**Band gaps in a set of crystals that contain magnesium**

In the following table I have gathered the band gaps of 12 crystals that contain magnesium, which were obtained from PW91 calculations carried out in GPAW 26.7.0. For the structures, I used geometries that had been relaxed earlier with PBEsol. While the other values come from the calculations, the mean atomic mass is fixed by the formula of each crystal.

```
crystal    structure  mean atomic mass (u)  band gap (eV)
MgO         wurtzite                 20.15           3.54
MgZnCdO3        C2/m                 41.68           0.99
MgZnCd2O4       Amm2                 47.31           0.46
MgZn3O4           Cm                 35.56           1.37
Y2MgGeSb      Pmc2_1                 79.30           0.00
MgZr2O5         Cmcm                 35.84           4.22
BaMg2Pb2      P4/nmm                120.07           0.00
Mg2SeS          P3m1                 39.91           2.75
MgZnO2          R-3m                 30.42           2.70
MgCdPt4          P-6                152.84           0.00
MgZnIn4O8      F-43m                 48.35           1.66
BaMg2Sb2      P4/nmm                 85.89           0.00
```

- A useful comparison is between MgZn3O4 and MgZr2O5: their mean atomic mass is very similar at 35.56 u and 35.84 u, while their band gap is clearly different at 1.37 eV and 4.22 eV.
- There is a tendency in the table for a higher mean atomic mass to go together with a smaller band gap, even if not every crystal fits it.
- MgZr2O5 does not follow this trend, however: its mean atomic mass is higher than that of MgZnO2 (35.84 u against 30.42 u), yet its band gap, 4.22 eV, is larger than the 2.70 eV of MgZnO2.
- The same kind of deviation also appears for Mg2SeS and MgZn3O4. Although Mg2SeS has the higher mean atomic mass, with 39.91 u compared to 35.56 u for MgZn3O4, its band gap is larger, at 2.75 eV against 1.37 eV.

It is known that PW91 tends to give band gaps that are smaller than those measured.